## Calculated energy above the bulk and mean nearest-neighbour distance for sheets that contain chlorine

The table lists the energy above the bulk and mean nearest-neighbour distance of 11 sheets that contain chlorine, calculated with SevenNet-0+D3(BJ) in SevenNet 0.13.0.

```
crystal            form  energy above the bulk (J/m²)  mean nearest-neighbour distance (Å)
Al2PCl         2 layers                         0.140                                 2.24
CdCl2      single layer                         0.181                                 2.66
MgZnCl4        4 layers                         0.186                                 2.47
CuCl2      single layer                         0.205                                 2.28
Cd2PCl         3 layers                         0.247                                 2.54
BiTeCl         3 layers                         0.261                                 2.99
ZrNCl          2 layers                         0.282                                 2.35
LuTlAsCl   single layer                         0.286                                 2.83
NbS2Cl2    single layer                         0.307                                 2.33
Cu2WP2Cl2      2 layers                         0.454                                 2.29
CuSbPCl        4 layers                         0.620                                 2.50
```

The highest energy above the bulk belongs to CuSbPCl at 0.620 J/m², the lowest energy above the bulk to Al2PCl at 0.140 J/m². In this table, energy above the bulk and mean nearest-neighbour distance show no clear relation.

ZrNCl and LuTlAsCl have nearly the same energy above the bulk (0.282 J/m² and 0.286 J/m²) but clearly different mean nearest-neighbour distance: 2.35 Å against 2.83 Å. Averaged over the 3 crystals that contain copper, the energy above the bulk is 0.426 J/m². For the others it is 0.236 J/m².